Computed surface energy and mean nearest-neighbour distance across films with (100) faces that contain cobalt

Calculations with EAM in LAMMPS 22 Jul 2025 gave the surface energy and mean nearest-neighbour distance shown here. The set covers 13 films with (100) faces that contain cobalt.

```
crystal        crystal structure    film  surface energy (J/m²)  mean nearest-neighbour distance (Å)
Zr4CoAu(100)                I422   6.7 Å                  1.328                               2.7608
FeCo2Pd2(100)               C2/m  10.9 Å                  1.973                               2.5326
CoNiPt(100)                 Imm2   6.6 Å                  2.608                               2.5204
CoCu(100)                   C2/m  16.5 Å                  1.691                               2.5019
CoNiCu2(100)               I-4m2   5.3 Å                  1.740                               2.4995
Fe2Co5(100)                 C2/m  12.2 Å                  1.982                               2.4963
Co2NiCu(100)              I4/mmm   3.4 Å                  1.925                               2.4867
FeCoPd(100)                 I4mm   5.6 Å                  1.786                               2.4863
Co3NiCu2(100)               C2/m   6.2 Å                  1.754                               2.4826
TiFe3Co2(100)               Cmmm   8.0 Å                  1.742                               2.4715
CoCu4(100)                  C2/m   3.7 Å                  1.810                               2.4673
Fe3Co2Pd(100)               Cmmm   6.0 Å                  1.654                               2.4542
Fe2Co(100)                  Fmmm   5.6 Å                  1.890                               2.4348
```

The mean nearest-neighbour distance spans from 2.4348 Å for Fe2Co(100) to 2.7608 Å for Zr4CoAu(100). The mean nearest-neighbour distance and the surface energy show no clear relation in this table. FeCo2Pd2(100) and CoNiPt(100) nearly match in mean nearest-neighbour distance (2.5326 Å, 2.5204 Å). In surface energy they are well apart (1.973 J/m², 2.608 J/m²).